Listed are 13 sheets that contain iodine with their layer spacing, mean nearest-neighbour distance and energy above the bulk, each calculated with PET-OMat-S+D3(BJ) in UPET.

```
crystal        form  layer spacing (Å)  mean nearest-neighbour distance (Å)  energy above the bulk (J/m²)
ZrIN       2 layers              10.42                                2.456                          0.38
Sb2IBrO2   2 layers               8.64                                2.584                          0.34
GaCuI4     3 layers               6.53                                2.745                          0.31
BiSbS2I2   2 layers               8.43                                2.764                          0.45
HgI2       3 layers               6.19                                2.839                          0.24
BiSbSe2I2  2 layers               6.75                                2.850                          0.45
MgCdI4     4 layers               6.85                                2.937                          0.22
SbI3       3 layers               6.85                                3.018                          0.22
Bi2I5Br    4 layers               6.89                                3.019                          0.19
YSbI6      2 layers               6.86                                3.021                          0.21
BiSbI6     2 layers               6.88                                3.041                          0.21
MgPb3I8    2 layers               6.95                                3.106                          0.20
BiTeI      4 layers               6.87                                3.112                          0.29
```

On the whole, the mean nearest-neighbour distance falls as the energy above the bulk rises, though not in every case. An exception is BiTeI: its energy above the bulk is higher than that of Bi2I5Br (0.29 J/m² against 0.19 J/m²), yet its mean nearest-neighbour distance is larger (3.112 Å against 3.019 Å).